Table of change in volume per atom and distance to the site's neighbours: copper-doped crystals

We calculated the change in volume per atom and distance to the site's neighbours of 11 copper-doped crystals with PBEsol, using the unnamed code. The results are collected in the table.

| crystal | crystal structure | defect | change in volume (%) | mean distance to neighbours (Å) |
|---|---|---|---|---|
| CaF2 | fluorite | Cu-doped, cell of 24 atoms | -1.2 | 2.2799 |
| Al2NiO4 | spinel | Cu-doped, cell of 28 atoms | 0.1 | 1.9683 |
| Mg2Pd3O8 | P6_3mc | Cu-doped, cell of 26 atoms | -1.1 | 1.9955 |
| SiC | zinc blende | Cu-doped, cell of 54 atoms | 0.4 | 1.9931 |
| SiGe | zinc blende | Cu-doped, cell of 54 atoms | -0.2 | 2.3415 |
| InCdSbS | R3m | Cu-doped, cell of 28 atoms | -3.3 | 2.4222 |
| NiMoP | P-62m | Cu-doped, cell of 27 atoms | 0.4 | 2.5728 |
| Ag2SnTe2Se | Cm | Cu-doped, cell of 36 atoms | -1.3 | 2.5228 |
| Cr3Si | Pm-3n | Cu-doped, cell of 32 atoms | 0.4 | 2.6119 |
| Mg2Si | antifluorite | Cu-doped, cell of 48 atoms | -1.2 | 2.6494 |
| Ti2MnFeO6 | R3 | Cu-doped, cell of 40 atoms | -0.2 | 2.1810 |

Sorting the crystals by change in volume per atom does not bring the distance to the site's neighbours into any recognisable order.